For 10 films with (11-20) faces that contain arsenic, minimum direct gap and ionisation energy were calculated with r2SCAN+rVV10, using VASP. The table gives the results. Geometries were taken from PBEsol relaxations done before these calculations.

```
crystal              crystal structure                    film  minimum direct gap (eV)  ionisation energy (eV)
Al3Ga2AsP4(11-20)                  R3m                   7.8 Å                     1.80                    5.78
AlGaInAs3(11-20)                  P3m1                   4.1 Å                     2.14                    5.56
GaInAsP(11-20)                       –  8 Å, As at the surface                     1.80                    5.45
Ga2In2AsP2N(11-20)                   –   8 Å, N at the surface                     1.30                    5.40
Ga4AsPN2(11-20)                      –   7 Å, P at the surface                     0.86                    5.29
In3As2P(11-20)                    P3m1                   8.5 Å                     1.32                    5.26
Ga2In2SbAsP2(11-20)                  –  8 Å, Sb at the surface                     1.76                    5.25
AlIn2Sb2As(11-20)                 P3m1                   4.4 Å                     1.76                    5.24
Ga2AsN(11-20)                     P3m1                   7.1 Å                     0.83                    5.17
Ga4SbAsN2(11-20)                     –  7 Å, Sb at the surface                     0.76                    4.90
```

Of all entries, AlGaInAs3(11-20) shows the largest minimum direct gap (2.14 eV) and Ga4SbAsN2(11-20) the smallest (0.76 eV). As a rule, where the minimum direct gap is larger, the ionisation energy is higher too. The tendency does not always hold. For AlIn2Sb2As(11-20), the minimum direct gap is larger than for Ga4AsPN2(11-20) (1.76 eV against 0.86 eV), and still its ionisation energy is lower (5.24 eV against 5.29 eV). Mean minimum direct gap: 0.94 eV for the 4 crystals that contain nitrogen, 1.76 eV for the others.